### Properties of elemental crystals: volume per atom and density

Listed here are 8 elemental crystals with their volume per atom and density. The values were calculated with rev-vdW-DF2, using VASP.

\begin{tabular}{lrrr}
\hline
crystal & structure & volume per atom (Å³) & density (g/cm³) \\
\hline
Rb & I4/mmm & 85.7 & 1.66 \\
Na & bcc & 36.1 & 1.06 \\
Tl & bcc & 29.9 & 11.34 \\
Lu & bcc & 28.4 & 10.24 \\
Mg & hcp & 22.7 & 1.78 \\
Au & fcc & 17.5 & 18.67 \\
W & bcc & 15.9 & 19.15 \\
Pt & fcc & 15.4 & 20.99 \\
\hline
\end{tabular}

Of the crystals listed, Rb has the largest volume per atom, at 85.7 Å³, and Pt the smallest, at 15.4 Å³. The volume per atom and the density broadly move in opposite directions: where the former is larger, the latter is usually lower.

One exception is Tl: its volume per atom of 29.9 Å³ is larger than the 22.7 Å³ of Mg, but its density, 11.34 g/cm³, is higher than that of Mg, 1.78 g/cm³. Density equals mean atomic mass divided by volume per atom. For Tl the mean atomic mass is 204 u, against 24 u for Mg, and this is enough to make Tl the denser crystal even though its volume per atom is larger.